## Crystals of space group P6_3mc, minimum optical phonon frequency, effective electron mass, maximum zone-centre phonon frequency without LO shift and mean nearest-neighbour distance

Table of minimum optical phonon frequency, effective electron mass, maximum zone-centre phonon frequency without LO shift and mean nearest-neighbour distance, calculated with PBEsol in VASP, covering 17 crystals of space group P6_3mc.

| crystal | min. optical phonon at Γ (cm⁻¹) | electron mass (mₑ) | max. phonon at Γ, no LO shift (cm⁻¹) | mean nearest-neighbour distance (Å) |
|---|---|---|---|---|
| AlGa2N3 | 80 | 0.216 | 801.4 | 1.919 |
| TiCO4 | -74 | 2.748 | 1198.9 | 1.445 |
| MgZnO2 | 78 | 0.241 | 631.8 | 1.972 |
| CsSnAs | 35 | 0.369 | 204.0 | 2.994 |
| CaInAsO | 47 | 0.125 | 541.5 | 2.290 |
| ZnBeS2 | 69 | 0.399 | 619.4 | 2.157 |
| ZrSi2C3 | -47 | 0.482 | 858.7 | 1.938 |
| ZnCdSe2 | 30 | 0.068 | 232.4 | 2.494 |
| HfC | 73 | 0.411 | 665.3 | 2.177 |
| MgTe | 28 | 0.167 | 275.9 | 2.788 |
| GeSiC2 | 121 | 0.373 | 882.1 | 1.905 |
| CaAlAsO | 76 | 0.308 | 771.6 | 2.078 |
| KSnAs | 34 | 0.106 | 216.1 | 2.903 |
| ZnTe | 39 | 0.085 | 196.1 | 2.626 |
| LiMgSb | 59 | 0.285 | 273.3 | 2.848 |
| Si2SnC3 | 72 | 0.546 | 909.0 | 1.918 |
| Cd2SeS | 28 | 0.078 | 287.2 | 2.553 |

The largest effective electron mass in the table is that of TiCO4 (2.748 mₑ), the smallest that of ZnCdSe2 (0.068 mₑ). Most crystals with a higher maximum zone-centre phonon frequency without LO shift have a larger effective electron mass too, but the trend is not strict. CaInAsO goes against this: its maximum zone-centre phonon frequency without LO shift is higher than that of CsSnAs (541.5 cm⁻¹ against 204.0 cm⁻¹), yet its effective electron mass of 0.125 mₑ is smaller than the 0.369 mₑ of CsSnAs. A further case: maximum zone-centre phonon frequency without LO shift is 801.4 cm⁻¹ for AlGa2N3 and 619.4 cm⁻¹ for ZnBeS2, so AlGa2N3 has the higher maximum zone-centre phonon frequency without LO shift. Even so, the effective electron mass of AlGa2N3 (0.216 mₑ) is smaller than that of ZnBeS2 (0.399 mₑ). For the 5 entries that contain carbon, the mean effective electron mass comes to 0.912 mₑ, against 0.204 mₑ for the others.

Where the table shows a negative frequency, read it as imaginary. It indicates that the structure is unstable in this form.